Using the unnamed code, I obtained the defect formation energy and outward shift of the neighbours of 11 point defects in crystals that contain tellurium at the PBE level. These calculated values are listed in the table.

| crystal | crystal structure | defect | defect formation energy (eV) | mean outward shift of neighbours (Å) |
|---|---|---|---|---|
| SnPbTe2 | C2/m | Sn-on-Pb antisite, cell of 32 atoms | 0.253 | −0.05 |
| ZrGeTe4 | Cmc2_1 | Te vacancy (site 1 of 4), cell of 35 atoms | 0.548 | −0.15 |
| Zr2TeSeS2 | – | Te-on-Se antisite, sheet, cell of 36 atoms | 0.702 | 0.03 |
| Sb2Te3 | – | Te vacancy (3-fold site), sheet, cell of 44 atoms | 1.021 | −0.07 |
| InBTeF4 | F-43m | Te-on-In antisite, cell of 28 atoms | 1.181 | −0.01 |
| Hg6TeSe5 | P3m1 | Hg vacancy (site 3 of 6), cell of 35 atoms | 1.817 | −0.15 |
| Cd2Hg2Te3Se | R3m | Cd vacancy (next to 4 Te), cell of 31 atoms | 2.308 | −0.24 |
| Mg2Cd4TeS5 | P3m1 | Cd-on-Te antisite, cell of 48 atoms | 2.938 | 0.07 |
| Zn3Cd3TeSe3S2 | P31m | Cd vacancy, cell of 35 atoms | 3.030 | −0.20 |
| Li4Nb3Mn3Te2O16 | Cm | O vacancy (site 2 of 12), cell of 27 atoms | 3.379 | 0.09 |
| TaTeS | F-43m | S vacancy, cell of 23 atoms | 3.488 | −0.05 |

The outward shift of the neighbours ranges from −0.24 Å for the Cd vacancy in Cd2Hg2Te3Se to 0.09 Å for the O vacancy in Li4Nb3Mn3Te2O16. The defect formation energies and outward shifts of the neighbours in the table do not vary together in any evident manner. I considered neutral defects only, with energies given relative to the pure elements as the reservoirs for added or removed atoms.